Poisson's ratio, Young's modulus and Debye temperature for a set of crystals that contain cobalt

The table below gives Poisson's ratio, Young's modulus and Debye temperature for 19 crystals that contain cobalt, calculated with SevenNet-0 using SevenNet 0.13.0.

| crystal | structure | Poisson's ratio | Young's modulus (GPa) | elastic Debye temperature (K) |
|---|---|---|---|---|
| FeCo3 | P2/m | 0.177 | 190.5 | 444.64 |
| TiBeCo2 | Heusler | 0.316 | 189.2 | 494.13 |
| CoRh | WC type | 0.317 | 151.4 | 332.55 |
| LiCo2Si | Heusler | 0.325 | 174.8 | 501.44 |
| Co3Rh | Cmc2_1 | 0.348 | 154.0 | 353.41 |
| GaFeCo2 | Heusler | 0.354 | 150.9 | 374.86 |
| Co6PdPtSi8 | R3 | 0.359 | 167.1 | 415.26 |
| TiAlCoRu | F-43m | 0.367 | 166.3 | 408.48 |
| Al4Co2PtRu | Cmmm | 0.371 | 150.0 | 364.97 |
| Co3Ag5Ru2 | P-6m2 | 0.371 | 102.5 | 261.58 |
| TaNbCo4 | F-43m | 0.378 | 151.5 | 320.67 |
| MgCo2O3 | Imm2 | 0.381 | 77.4 | 372.54 |
| CoSb3 | Im-3 | 0.389 | 54.5 | 190.40 |
| Co7Rh3Ru2 | P321 | 0.403 | 139.6 | 319.70 |
| AlCoAg | P3m1 | 0.409 | 71.0 | 254.26 |
| Ta2Co | I4/mcm | 0.421 | 109.5 | 217.31 |
| Al3CoIr2 | C2/m | 0.428 | 85.8 | 236.44 |
| Mn4Co8PbSb3 | Pm-3m | 0.446 | 59.9 | 208.46 |
| Co2NiRuSi8 | C2/m | 0.453 | 42.0 | 238.89 |

LiCo2Si has the highest Debye temperature in the table, at 501.44 K. The lowest Debye temperature belongs to CoSb3, at 190.40 K. Across the table, a higher Young's modulus tends to go with a higher Debye temperature. TaNbCo4 and MgCo2O3 are an example where the tendency fails: the Young's modulus of TaNbCo4 is higher (151.5 GPa against 77.4 GPa), and still its Debye temperature, 320.67 K, is lower than the 372.54 K found for MgCo2O3. Compare Co3Rh with GaFeCo2 as well: Co3Rh has the higher Young's modulus of the two, 154.0 GPa against 150.9 GPa, and still its Debye temperature, 353.41 K, is lower than the 374.86 K found for GaFeCo2.